**Crystals that contain indium and their Poisson's ratio and shear modulus**

Calculations with MACE 0.3.16 at the MACE-MPA-0 level have now been completed for 10 crystals that contain indium, and the table gives their Poisson's ratio and shear modulus.

```
crystal      structure  Poisson's ratio  shear modulus (GPa)
ScInBi2O6          R-3           0.2643                   51
Cr3InN           Pm-3m           0.2674                   67
Mn2In8NiCu        P422           0.3076                   25
ZnIn2SnO6           R3           0.3303                   54
AlInSbN           P3m1           0.3448                   21
InBAsP      I2_12_12_1           0.3481                   23
InAgO2            R-3m           0.3481                   33
InAg5            P-62m           0.3560                   22
Sc2GaInS6        P-6m2           0.3781                   21
ZnAl6In3            P1           0.4131                    9
```

Among these crystals, Cr3InN has the highest shear modulus (67 GPa) and ZnAl6In3 the lowest (9 GPa). Where the shear modulus is higher, the Poisson's ratio is usually lower. For InBAsP and AlInSbN, things go the other way: InBAsP leads in shear modulus with 23 GPa against 21 GPa, but its Poisson's ratio is higher, at 0.3481 compared with 0.3448. For the rest of the table the mean shear modulus is 27 GPa, whereas the 3 crystals that contain oxygen average 46 GPa.

Some of these crystals exist only on paper, and calculations like these do not tell whether all of them can be made.